Computed values for films with (11-20) faces: mean nearest-neighbour distance and surface energy

The table covers 12 films with (11-20) faces. Its columns give the mean nearest-neighbour distance and surface energy, as calculated with SevenNet-l3i5 in SevenNet 0.13.0.

```
crystal          crystal structure   film  mean nearest-neighbour distance (Å)  surface energy (J/m²)
AlGaAsN(11-20)                P3m1  5.4 Å                                 2.01                   0.31
Al3As2P(11-20)                P3m1  4.0 Å                                 2.38                   0.62
AlAgO2(11-20)                 R-3m  5.8 Å                                 1.89                   0.96
HfTaO4(11-20)                 R-3m  3.5 Å                                 1.97                   0.74
MgSiO3(11-20)                  R-3  9.4 Å                                 1.79                   1.33
Na3LiS4(11-20)               P-6m2  4.3 Å                                 2.40                   0.28
AlB2AsP2(11-20)               P3m1  5.0 Å                                 2.02                   0.93
Al2AsP(11-20)                 P3m1  4.0 Å                                 2.35                   0.63
MgZnO2(11-20)                  R3m  8.1 Å                                 1.94                   1.09
Cd5Se4S(11-20)                 R3m  8.7 Å                                 2.60                   0.27
Pb4SeS3(11-20)                R-3m  8.6 Å                                 2.77                   0.22
MnCoN2(11-20)                  R3m  4.5 Å                                 1.78                   1.09
```

Most crystals with a higher surface energy show a smaller mean nearest-neighbour distance. Al2AsP(11-20) goes against this tendency when set beside AlGaAsN(11-20). Its surface energy is higher (0.63 J/m² against 0.31 J/m²). Its mean nearest-neighbour distance is larger (2.35 Å against 2.01 Å). Among these crystals, the mean nearest-neighbour distance is largest for Pb4SeS3(11-20) and smallest for MnCoN2(11-20). The values are 2.77 Å and 1.78 Å.